Results for crystals that contain gallium: minimum direct gaps

Below are minimum direct gaps for 14 crystals that contain gallium, as obtained from calculations with DD-r2SCANH in the unnamed code. The geometries were taken from a previous relaxation with r2SCAN. The mean atomic mass is not a calculated result. It follows from the chemical formula.

\begin{tabular}{lrrr}
\hline
crystal & structure & minimum direct gap (eV) & mean atomic mass (u) \\
\hline
Al2Ga3N5 & R3m & 4.422 & 33 \\
GaN & rock salt & 4.381 & 42 \\
LiGaSeS & I2\_12\_12\_1 & 4.358 & 47 \\
InGaZnO4 & R3m & 4.021 & 45 \\
AlGa4N5 & I-4m2 & 3.998 & 38 \\
GaN & P4\_2/mnm & 3.719 & 42 \\
GaN & wurtzite & 3.689 & 42 \\
GaN & zinc blende & 3.475 & 42 \\
AlGa2InP4 & Amm2 & 2.279 & 51 \\
AlGa4As5 & R3m & 1.578 & 68 \\
AlGa2InAs4 & Amm2 & 1.264 & 73 \\
AlGa4Sb5 & I-4m2 & 0.905 & 91 \\
AlGa4Sb5 & R3m & 0.822 & 91 \\
AlGa2InSb4 & Amm2 & 0.714 & 96 \\
\hline
\end{tabular}

Of all entries, Al2Ga3N5 shows the largest minimum direct gap (4.422 eV) and AlGa2InSb4 the smallest (0.714 eV). The data show a tendency for mean atomic mass to decrease as minimum direct gap increases: entries with a larger minimum direct gap mostly have a lower mean atomic mass. The tendency does not hold for LiGaSeS compared with GaN (wurtzite). With minimum direct gap values of 4.358 eV and 3.689 eV, their mean atomic masses are 47 u and 42 u, so the mean atomic mass of LiGaSeS is higher. Going down the group in AlGa2InP4 2.279 eV, AlGa2InAs4 1.264 eV, AlGa2InSb4 0.714 eV, the minimum direct gap becomes smaller each time.